### Formation energy and mean nearest-neighbour distance for a set of crystals that contain hafnium

The table lists formation energy and mean nearest-neighbour distance for 18 crystals that contain hafnium, calculated with LDA in VASP. The mean atomic mass follows directly from each formula and is not an output of the calculations.

| crystal | structure | formation energy (eV/atom) | mean atomic mass (u) | mean nearest-neighbour distance (Å) |
|---|---|---|---|---|
| CaHfO3 | Pnma | -3.83 | 53.3 | 2.103 |
| CaHfH6 | C2/m | -0.57 | 28.1 | 1.967 |
| HfTeS | P6_3mc | -1.10 | 112.7 | 2.630 |
| Hf5CN4 | R-3m | -2.00 | 96.0 | 2.236 |
| HfNbN2 | P3m1 | -1.33 | 74.9 | 2.028 |
| HfOsSi | P-62m | -0.89 | 132.3 | 2.546 |
| ScHf2NbO8 | Cmm2 | -3.70 | 51.9 | 2.001 |
| HfTe2 | CdI2 type | -0.82 | 144.6 | 2.841 |
| HfNi5 | F-43m | -0.38 | 78.7 | 2.425 |
| HfTiNbWO8 | Pm | -3.11 | 52.6 | 1.974 |
| ZrHfNb2W2 | Pmma | -0.05 | 137.2 | 2.823 |
| HfW2MoN2 | P4mm | -0.90 | 111.7 | 2.143 |
| Ba2HfTiO6 | P4/mmm | -3.65 | 59.7 | 2.159 |
| HfSnSe2S2 | Pm | -0.91 | 86.5 | 2.567 |
| ZrHfAl4C5 | R3m | -0.44 | 39.8 | 2.068 |
| HfTiNbN3 | P3m1 | -1.94 | 60.2 | 2.151 |
| HfNbV2N4 | P3m1 | -1.54 | 53.7 | 2.105 |
| Zr5Hf3N8 | P-6m2 | -2.16 | 69.0 | 2.247 |

Of all entries, HfTe2 reaches the largest mean nearest-neighbour distance, 2.841 Å, while CaHfH6 has the smallest mean nearest-neighbour distance, 1.967 Å. A higher mean atomic mass generally goes with a larger mean nearest-neighbour distance here, though not in every case. Not every pair fits. Although the mean atomic mass of HfW2MoN2 is higher than that of Zr5Hf3N8 (111.7 u, 69.0 u), its mean nearest-neighbour distance, 2.143 Å, is smaller than the 2.247 Å of Zr5Hf3N8.